Crystals of space group P3m1 that contain selenium and their calculated formation energy, effective electron mass and lattice parameter a

Listed in this table are 10 crystals of space group P3m1 that contain selenium, together with their formation energy, effective electron mass and lattice parameter a. All values were calculated with r2SCAN+D3(BJ) using VASP.

| crystal | formation energy (eV/atom) | electron mass (mₑ) | a (Å) |
|---|---|---|---|
| Cd5HgSe3S3 | −0.67 | 0.100 | 4.24 |
| Ga7InTe3Se5 | −0.53 | 0.130 | 3.90 |
| Ga3In5Se8 | −0.64 | 0.131 | 3.92 |
| GaIn3Se3S | −0.67 | 0.135 | 3.91 |
| MgCd5Se3S3 | −0.90 | 0.152 | 4.20 |
| Ga7InSe7S | −0.68 | 0.161 | 3.76 |
| Ga3InSe3S | −0.67 | 0.179 | 3.77 |
| Ga8Se5S3 | −0.72 | 0.222 | 3.69 |
| GeSnSe3S | −0.32 | 0.377 | 3.67 |
| WMoSeS3 | −0.92 | 0.577 | 3.20 |

- Taken as a whole, the table shows a smaller effective electron mass for crystals whose lattice parameter a is larger.
- An exception is found in MgCd5Se3S3 and Ga7InTe3Se5. The lattice parameter a of MgCd5Se3S3 is larger (4.20 Å against 3.90 Å), but its effective electron mass, at 0.152 mₑ, is larger than that of Ga7InTe3Se5, at 0.130 mₑ.
- The largest lattice parameter a in the table belongs to Cd5HgSe3S3 (4.24 Å). The smallest is that of WMoSeS3 (3.20 Å).